Density of states near the Fermi level and mean nearest-neighbour distance of crystals that contain strontium: calculated values

I calculated the density of states near the Fermi level and mean nearest-neighbour distance of 11 crystals that contain strontium with PBEsol, using VASP 6.6.1, and the values are collected below.

```
crystal     structure  DOS within 0.2 eV of the Fermi level (states/eV per atom)  mean nearest-neighbour distance (Å)
SrNb2SnO6      P4/mmm                                                      0.342                               2.1716
SrAg4Sb2         R-3m                                                      0.174                               2.8622
SrCu2N2          P2/m                                                      0.698                               2.0300
Sr2CaN2        I4/mmm                                                      0.672                               2.4402
SrLaCd4         F-43m                                                      0.551                               3.1704
SrAl2InSb        P3m1                                                      0.315                               2.8285
SrIn2Ag        P4/mmm                                                      0.364                               3.0824
Sr2TiTaO6        I4/m                                                      0.215                               2.1168
SrAu2Si2       I4/mmm                                                      0.307                               2.6409
SrCaScTcO6      F-43m                                                      0.490                               2.1042
SrAg2Sn2       I4/mmm                                                      0.326                               2.9146
```

I find no clear link between the mean nearest-neighbour distance and the density of states near the Fermi level in this set. The mean nearest-neighbour distance hardly separates Sr2TiTaO6 (2.1168 Å) from SrCaScTcO6 (2.1042 Å), but the density of states near the Fermi level does, at 0.215 states/eV per atom and 0.490 states/eV per atom.